# Computed formation energy, volume per atom and density of crystals of space group I4/m that contain tellurium

We calculated the formation energy, volume per atom and density of 12 crystals of space group I4/m that contain tellurium with PBEsol. The calculations were run in GPAW, and the results are collected in the table below.

| crystal | formation energy (eV/atom) | volume per atom (Å³) | density (g/cm³) |
|---|---|---|---|
| Ca5TeSe4 | −1.942 | 26.6 | 4.02 |
| Mg5TeSe4 | −1.156 | 21.3 | 4.40 |
| Ba2CuTeSe6 | −0.828 | 27.7 | 5.63 |
| Ga2Te5 | −0.222 | 30.0 | 6.14 |
| Sr2CuTeO6 | −1.892 | 12.5 | 6.16 |
| In2Te5 | −0.198 | 32.9 | 6.25 |
| Cd5TeS4 | −0.460 | 21.1 | 6.45 |
| Ag4TeS5 | −0.039 | 18.5 | 6.46 |
| Tl2Te5 | −0.021 | 33.4 | 7.43 |
| Ag4TeSe5 | −0.050 | 20.9 | 7.58 |
| Pb5TeS4 | −0.483 | 27.2 | 7.90 |
| Au4TeSe5 | 0.021 | 20.8 | 10.46 |

The density ranges from 4.02 g/cm³ for Ca5TeSe4 to 10.46 g/cm³ for Au4TeSe5. Broadly, the formation energy follows the density: a higher density mostly goes with a higher formation energy. Pb5TeS4 and In2Te5 show an exception. The density is higher for Pb5TeS4 (7.90 g/cm³, against 6.25 g/cm³ for In2Te5), yet the formation energy of Pb5TeS4 is lower: −0.483 eV/atom against −0.198 eV/atom. Sr2CuTeO6 and Ba2CuTeSe6 likewise go against the tendency. Of the two, Sr2CuTeO6 has the higher density (6.16 g/cm³, compared with 5.63 g/cm³ for Ba2CuTeSe6), and still its formation energy of −1.892 eV/atom is lower than the −0.828 eV/atom of Ba2CuTeSe6. The density rises at every step along Ga2Te5 6.14 g/cm³, In2Te5 6.25 g/cm³, Tl2Te5 7.43 g/cm³. In this series one element is replaced by the next one down its group, and nothing else changes.